For each of 8 crystals that contain potassium, the table lists the mean nearest-neighbour distance and band gap. These are computed values, obtained with PBE as implemented in Quantum ESPRESSO.

| crystal | structure | mean nearest-neighbour distance (Å) | band gap (eV) |
|---|---|---|---|
| KCdSb | P4/nmm | 3.20 | 0.00 |
| KNaTe | half-Heusler | 3.38 | 2.03 |
| KLi2AuO2 | I4mm | 2.12 | 2.70 |
| K2MnAuCl6 | P-3m1 | 2.67 | 0.00 |
| KNaPbP2 | P-4m2 | 2.88 | 0.00 |
| KRu4O8 | I4/m | 2.04 | 0.00 |
| K4LiAlF8 | C2/m | 2.13 | 5.73 |
| K2O | antifluorite | 2.80 | 1.76 |

Sorting the crystals by band gap does not bring the mean nearest-neighbour distance into any recognisable order.